Listed below are 15 films that contain potassium. For each, the work function and mean nearest-neighbour distance were obtained by calculation with PBEsol in VASP.

```
crystal           crystal structure                    film  work function (eV)  mean nearest-neighbour distance (Å)
K2Na3Zn5Sb5(100)                  –  11 Å, K at the surface               2.852                                2.853
KNdTe2(11-20)                  R-3m                   4.6 Å               4.591                                3.111
KLi2(001)                         –  8 Å, Li at the surface               2.758                                3.259
Cs2K(001)                         –  8 Å, Cs at the surface               1.996                                4.943
KMnFeAs2(110)                  Cmme                   9.7 Å               3.676                                2.500
KNa2Bi3(110)                      –  14 Å, K at the surface               2.128                                3.263
K2AgHg3(110)                      –  9 Å, Ag at the surface               3.035                                3.004
K2AuHg3(110)                      –  9 Å, Au at the surface               3.175                                2.989
KMnCuS2(100)                  I-4m2                   5.8 Å               3.756                                2.419
KFe2As2(101)                 I4/mmm                   7.1 Å               3.982                                2.493
KNbS2(11-20)               P6_3/mmc                   8.5 Å               2.734                                2.576
CsRb3K2(010)                      –  13 Å, K at the surface               2.317                                4.829
KNi2Sb2P2(100)                 Immm                  15.7 Å               3.932                                2.430
Rb3K2O10(100)                     –  10 Å, K at the surface               4.047                                1.797
KHg2(110)                         –  9 Å, Hg at the surface               2.874                                3.151
```

A larger work function goes, as a rule, with a smaller mean nearest-neighbour distance. A counterexample is provided by KNdTe2(11-20) and KMnFeAs2(110). The work function is 4.591 eV for KNdTe2(11-20) and 3.676 eV for KMnFeAs2(110), so that of KNdTe2(11-20) is larger. The mean nearest-neighbour distance is 3.111 Å for KNdTe2(11-20) and 2.500 Å for KMnFeAs2(110), so that of KNdTe2(11-20) is larger. The largest work function in the table belongs to KNdTe2(11-20), with 4.591 eV, and the smallest to Cs2K(001), with 1.996 eV.